For 9 oxygen vacancies, the maximum gap near the Fermi level and defect formation energy were calculated with r2SCAN. The program used was GPAW 26.7.0. The table below shows the results.

| crystal | crystal structure | defect | max. gap near the Fermi level (eV) | defect formation energy (eV) |
|---|---|---|---|---|
| K3TaO8 | I-42m | O vacancy (5-fold site), cell of 23 atoms | 3.8 | -0.077 |
| HfO2 | P4_2/nmc | O vacancy, cell of 23 atoms | 3.0 | 0.867 |
| Ta2O5 | C2/c | O vacancy (site 2 of 3), cell of 27 atoms | 2.9 | 2.363 |
| SnSiO4 | C222_1 | O vacancy (site 2 of 2), cell of 23 atoms | 3.7 | 3.691 |
| Si3SnO8 | Cmmm | O vacancy (next to 1 O, 2 Si and 1 Sn), cell of 23 atoms | 3.5 | 4.273 |
| Ba3HfSn2O9 | P4/mmm | O vacancy (site 4 of 4), cell of 29 atoms | 0.4 | 4.700 |
| MgZn2O3 | R3 | O vacancy (site 1 of 4), cell of 23 atoms | 2.0 | 4.724 |
| Cd2WMoO8 | P2 | O vacancy (site 4 of 4), cell of 23 atoms | 1.7 | 4.827 |
| Mg2Zr3O8 | P6_3mc | O vacancy (next to 1 Mg and 3 Zr), cell of 25 atoms | 2.2 | 7.313 |

In general, the maximum gap near the Fermi level is smaller where the defect formation energy is higher, although there are exceptions. The O vacancy in Mg2Zr3O8 and the O vacancy in Ba3HfSn2O9 do not follow this tendency. The O vacancy in Mg2Zr3O8 has the higher defect formation energy (7.313 eV against 4.700 eV), but its maximum gap near the Fermi level is larger (2.2 eV against 0.4 eV).

The O vacancy in Ba3HfSn2O9 and the O vacancy in MgZn2O3 have nearly the same defect formation energy (4.700 eV and 4.724 eV), but clearly different maximum gaps near the Fermi level (0.4 eV and 2.0 eV). Among these crystals, the maximum gap near the Fermi level ranges from 0.4 eV for the O vacancy in Ba3HfSn2O9 to 3.8 eV for the O vacancy in K3TaO8.

The defects are neutral, and their energies are for atoms exchanged with the pure elements.